# Maximum atomic spin moment, density of states near the Fermi level and degree of spin polarisation near the Fermi level for a set of crystals of space group Pmm2

The table lists the maximum atomic spin moment, density of states near the Fermi level and degree of spin polarisation near the Fermi level of 9 crystals of space group Pmm2, calculated with r2SCAN in the unnamed code. The crystal structures used here had previously been relaxed with PBEsol.

```
crystal       max. spin moment of an atom (μB)  DOS within 0.2 eV of the Fermi level (states/eV per atom)  degree of spin polarisation (%)
FeNi6Pt                                    3.2                                                       1.09                            73.61
In2Co3Ag3Bi2                               1.6                                                       0.42                            29.69
MnNi6Pt                                    3.6                                                       1.08                            71.95
Ba2VCoO6                                   2.5                                                       0.21                            61.96
In2Co3Pd3Bi2                               1.7                                                       0.56                            16.64
Ni6PdPt                                    0.9                                                       1.35                            79.25
CaTiAsBr                                   1.6                                                       0.35                            88.24
MnFeCo2Ni4                                 3.4                                                       0.61                            53.48
In2Co3Cu3Bi2                               1.6                                                       0.42                            35.73
```

Ni6PdPt and Ba2VCoO6 mark the two ends of the density of states near the Fermi level range, at 1.35 states/eV per atom and 0.21 states/eV per atom respectively. The degree of spin polarisation near the Fermi level shows no systematic dependence on the density of states near the Fermi level for these crystals. The 3 crystals that contain platinum have a mean density of states near the Fermi level of 1.17 states/eV per atom, compared with 0.43 states/eV per atom for the others.